### A table of mean nearest-neighbour distance, formation energy and density for crystals that contain selenium

Each row is one of 6 crystals that contain selenium, and the columns give its mean nearest-neighbour distance, formation energy and density as calculated with r2SCAN using the unnamed code.

```
crystal,structure,mean nearest-neighbour distance (Å),formation energy (eV/atom),density (g/cm³)
Mg2Pb2TeSe3,P3m1,2.74,-0.8570,5.03
ZnCu2PbSe2S2,Fmm2,2.37,-0.4477,5.80
Li3AlGa2Se3S3,Cm,2.52,-1.0556,4.07
Mg2Zn2CdSe5,I-4m2,2.52,-1.0644,4.51
Cd5SeS4,R3m,2.55,-0.8081,4.90
Mg3Cd2Te3Se2,Cm,2.66,-0.9711,4.44
```

The highest density in the table belongs to ZnCu2PbSe2S2 (5.80 g/cm³), the lowest to Li3AlGa2Se3S3 (4.07 g/cm³). There is a clear tendency in the table. Crystals whose density is higher usually have a formation energy that is higher. Not every pair follows this. For Mg2Pb2TeSe3 and Cd5SeS4 the density is 5.03 g/cm³ and 4.90 g/cm³, and the formation energy is -0.8570 eV/atom and -0.8081 eV/atom, so Mg2Pb2TeSe3 has the higher density but the lower formation energy.